Calculations with r2SCAN in the unnamed plane-wave code were carried out for 11 films that contain phosphorus, and the resulting density of states near the Fermi level and surface energy are collected in the table.

| crystal | crystal structure | film | DOS within 0.2 eV of the Fermi level (states/eV per atom) | surface energy (J/m²) |
|---|---|---|---|---|
| YP(001) | rock salt | 11.2 Å | 0.04 | 0.81 |
| Pd3P(010) | Pnma | 11.1 Å | 0.31 | 1.33 |
| Ta2AsP(11-20) | P-6m2 | 10.0 Å | 0.32 | 2.39 |
| Hf4BiAsP2(11-20) | P-6m2 | 9.3 Å | 0.36 | 1.64 |
| CdGeAsP(11-20) | R3m | 6.1 Å | 0.39 | 0.39 |
| TaNb2P3(11-20) | P-6m2 | 10.0 Å | 0.44 | 2.56 |
| WP2(010) | C2/m | 6.3 Å | 0.52 | 1.90 |
| InP(001) | rock salt | 16.4 Å | 0.52 | 0.47 |
| GaNi7P2(100) | I4/mmm | 5.4 Å | 0.57 | 1.86 |
| MoP(11-20) | WC type | 6.4 Å | 0.68 | 2.51 |
| LaNi2P2(100) | I4/mmm | 7.9 Å | 0.69 | 1.23 |

In terms of density of states near the Fermi level, LaNi2P2(100) comes out on top with 0.69 states/eV per atom, and YP(001) at the bottom with 0.04 states/eV per atom. No consistent tendency linking surface energy to density of states near the Fermi level can be made out from these data.